Crystals that contain oxygen: band gaps

Calculations with LDA in GPAW give the band gaps for the 15 crystals that contain oxygen in the table below. The crystal structures used here had been relaxed beforehand with r2SCAN. The mean atomic mass column is read off the formula of each crystal and was not calculated.

```
crystal       structure  band gap (eV)  mean atomic mass (u)
SiGeO4           P6_3mc          4.292                 27.45
ZnAl2GeO6         P-6m2          0.000                 28.80
VCu3O4            I-42m          0.197                 38.20
Na2TaNbO6          Pmm2          2.108                 41.58
HfAlGaMoO8           Cm          1.667                 41.59
TiWO5              I4mm          0.643                 44.53
Y2O3               Ia-3          3.995                 45.16
Sr3HfTi2O9       P4/mmm          1.761                 45.41
GaIn3O6              R3          1.298                 51.02
Ba2SrHfTi2O9       Cmmm          2.067                 52.03
LiHfTiBiO6        F-43m          1.232                 53.83
Lu2AlGaO6            Cm          3.122                 54.26
SrHfO3           P4/mbm          3.580                 62.82
ZrHf3O8            Cmmm          3.338                 62.89
IrO2               Pa-3          0.000                 74.74
```

The mean atomic mass hardly differs between Y2O3 (45.16 u) and Sr3HfTi2O9 (45.41 u). Their band gaps, however, are quite different, 3.995 eV against 1.761 eV. Knowing the mean atomic mass of a crystal in this table tells us little about its band gap. The band gaps here come from LDA, which usually gives smaller values than measurement does.